## Calculated values of maximum atomic spin moments across crystals that contain manganese

What follows is a table of maximum atomic spin moments for 6 crystals that contain manganese, computed with VASP at the TPSS level. Structural relaxation was done in a separate, earlier step with LDA, and the values here were computed on the resulting structures. Unlike the other columns, the mean atomic mass is not calculated in these runs. It is derived from the formula alone.

| crystal | mean atomic mass (u) | max. spin moment of an atom (μB) |
|---|---|---|
| Sr2TiMnS6 (Fm-3m) | 47.04 | 2.5 |
| La2MnRuO6 (Fm-3m) | 52.98 | 2.5 |
| MnGaPt (P6_3/mmc) | 106.58 | 3.3 |
| Sr2TiMnO6 (Fm-3m) | 37.40 | 2.5 |
| Sr2TiMnSe6 (Fm-3m) | 75.19 | 3.1 |
| Gd2MnRuO6 (Fm-3m) | 56.65 | 6.6 |

Averaged over the 3 crystals that contain titanium, the maximum atomic spin moment is 2.7 μB. For the remaining crystals the mean is 4.1 μB. Across the table, crystals with a larger maximum atomic spin moment tend to have a higher mean atomic mass as well, although the trend is not strict. An example that runs the other way is Gd2MnRuO6, whose maximum atomic spin moment of 6.6 μB is larger than the 3.3 μB of MnGaPt, while its mean atomic mass, 56.65 u, is lower than the 106.58 u found for MnGaPt.